The outward shift of the neighbours, maximum shift of a host atom and density of states near the Fermi level shown here for 11 point defects in crystals that contain niobium were not measured but calculated, with r2SCAN+D3(BJ) as implemented in VASP.

```
crystal     crystal structure                                                      defect  mean outward shift of neighbours (Å)  max. shift of a host atom (Å)  DOS within 0.4 eV of the Fermi level (states/eV per atom)
NbSe2                P6_3/mmc                                Se vacancy, cell of 23 atoms                                   0.2                          0.473                                                      0.507
NbWSe4                  P-6m2                 Se vacancy (next to 3 Nb), cell of 23 atoms                                   0.2                          0.350                                                      0.221
NbWMo2S8                 Pmm2                  Mo vacancy (site 1 of 2), cell of 23 atoms                                   0.0                          0.104                                                      0.537
NbW2MoS8                 Pmm2                   W vacancy (site 1 of 2), cell of 23 atoms                                   0.0                          0.114                                                      0.522
NbW2MoSe8               P-6m2                          Nb-on-W antisite, cell of 36 atoms                                   0.0                          0.043                                                      0.314
NbMo3Se4S4                 Pm  Nb-on-Mo antisite (next to 3 S and 3 Se), cell of 24 atoms                                   0.0                          0.077                                                      0.327
NbBSe                    R-3m                                 B vacancy, cell of 23 atoms                                   0.0                          0.071                                                      0.282
HfNbS4                  P-3m1                                Hf vacancy, cell of 23 atoms                                   0.0                          0.037                                                      0.652
NbMo3Se8                P-6m2                  Se vacancy (site 4 of 4), cell of 35 atoms                                   0.0                          0.099                                                      0.265
NbW3Te8                    Pm                  Te vacancy (site 3 of 8), cell of 23 atoms                                   0.0                          0.220                                                      0.377
NbMoSe4                 P-6m2                         Mo-on-Nb antisite, cell of 24 atoms                                   0.0                          0.082                                                      0.332
```

The density of states near the Fermi level did not follow the outward shift of the neighbours in any recognizable way among these crystals.